Crystals that contain aluminium: volume per atom and density

Calculations with CHGNet 0.3.0 in the chgnet package provide the volume per atom and density of 9 crystals that contain aluminium, which are given in the table below. Of the quantities listed, only the mean atomic mass is obtained from the formula rather than from the calculations.

```
crystal     structure  volume per atom (Å³)  mean atomic mass (u)  density (g/cm³)
AlCu        CsCl type                 13.33                 45.26            5.637
ScAl2InN4        P3m1                 12.90                 33.72            4.341
ScAl2InAs4     P4/mmm                 21.16                 64.18            5.037
AlAs         wurtzite                 23.55                 50.95            3.592
AlBP2           P-4m2                 16.01                 24.93            2.586
RbAlO2          Fd-3m                 16.64                 36.11            3.604
LaYAl2O6        I-42m                 10.77                 37.78            5.826
YAl7N8           P3m1                 11.53                 24.36            3.508
Hf3Al3C5     P6_3/mmc                 12.03                 61.50            8.490
```

In general, a higher density goes together with a higher mean atomic mass. Compare ScAl2InN4 with AlAs. The density is higher for ScAl2InN4 (4.341 g/cm³, against 3.592 g/cm³), while the mean atomic mass of ScAl2InN4 is lower (33.72 u, against 50.95 u). Its atoms taking up more room (23.55 Å³ against 12.90 Å³), AlAs is the less dense of the two, even though its atoms are heavier than those of ScAl2InN4. Another case that does not follow the tendency concerns LaYAl2O6 and ScAl2InAs4. LaYAl2O6 has the higher density of the two (5.826 g/cm³ compared with 5.037 g/cm³), whereas its mean atomic mass is lower, at 37.78 u compared with 64.18 u for ScAl2InAs4. The lower density of ScAl2InAs4 despite its heavier atoms is explained by its larger volume per atom, 21.16 Å³ compared with 10.77 Å³ for LaYAl2O6. The highest density is found for Hf3Al3C5 and the lowest for AlBP2.